## Computed mean nearest-neighbour distance and minimum direct gap of crystals of three elements

This table holds calculated mean nearest-neighbour distance and minimum direct gap for 8 crystals of three elements. The calculations used PBE and were run in CP2K 2026.2. Unlike the other columns, the mean atomic mass follows from the formula alone and needs no calculation.

\begin{tabular}{lrrrr}
\hline
crystal & structure & mean nearest-neighbour distance (Å) & minimum direct gap (eV) & mean atomic mass (u) \\
\hline
ZrTiO4 & P-3m1 & 1.861 & 3.37 & 33.8 \\
ZrSi2Ge3 & P3m1 & 2.470 & 0.38 & 60.9 \\
Cu3BiS3 & R-3 & 2.419 & 0.61 & 70.8 \\
SrZn2As2 & P-3m1 & 2.693 & 0.26 & 73.6 \\
LuAgO2 & R-3m & 2.137 & 2.67 & 78.7 \\
Al3InSb4 & Amm2 & 2.718 & 0.68 & 85.4 \\
La2Se2S & P-6m2 & 2.931 & 1.42 & 93.6 \\
Ag2ICl & R-3m & 2.914 & 0.64 & 94.5 \\
\hline
\end{tabular}

The mean nearest-neighbour distance is largest for La2Se2S (2.931 Å) and smallest for ZrTiO4 (1.861 Å). The mean atomic mass and the mean nearest-neighbour distance tend to move together in this set: crystals with a higher mean atomic mass usually have a larger mean nearest-neighbour distance. The tendency does not hold for LuAgO2 and ZrSi2Ge3. With 78.7 u against 60.9 u, LuAgO2 has the higher mean atomic mass, but its mean nearest-neighbour distance, 2.137 Å, is smaller than that of ZrSi2Ge3, 2.470 Å.